The following table covers 16 crystals of space group R-3m. It shows their calculated mean nearest-neighbour distances, obtained with SevenNet-l3i5 in SevenNet. One column needs no calculation at all. The mean atomic mass comes straight from the chemical formula.

| crystal | mean atomic mass (u) | mean nearest-neighbour distance (Å) |
|---|---|---|
| LiCu3O2 | 38.3 | 1.85 |
| Li2Mn3CuO8 | 26.4 | 1.96 |
| ZrGe5N8 | 40.5 | 1.96 |
| Li2Pd3TeO8 | 42.1 | 1.99 |
| Sc2Al2InN5 | 32.9 | 2.16 |
| Ti3TaC4 | 46.6 | 2.18 |
| ZrTiN2 | 41.8 | 2.19 |
| Zr2Ti2C3N | 41.0 | 2.23 |
| Ta5Al2C3 | 99.5 | 2.33 |
| ZrHfC2 | 73.4 | 2.34 |
| Mn2Co4HgGe | 77.4 | 2.46 |
| MnS | 43.5 | 2.56 |
| BaPbF4 | 70.1 | 2.62 |
| Y6AlGaC2 | 65.4 | 2.64 |
| Mg3InAg4 | 77.4 | 2.87 |
| MgAg | 66.1 | 2.89 |

- Sorting the rows by mean atomic mass reveals a pattern. Crystals whose mean atomic mass is higher tend to have a mean nearest-neighbour distance that is larger, though not in every case.
- The tendency does not hold everywhere. Take Ta5Al2C3 and Y6AlGaC2. The mean atomic mass of Ta5Al2C3 is 99.5 u and that of Y6AlGaC2 is 65.4 u, so Ta5Al2C3 has the higher mean atomic mass. Even so, the mean nearest-neighbour distance of Ta5Al2C3 is smaller than that of Y6AlGaC2, 2.33 Å compared with 2.64 Å.
- MgAg has the largest mean nearest-neighbour distance in the table, 2.89 Å. At the other end, LiCu3O2 has the smallest mean nearest-neighbour distance, 1.85 Å.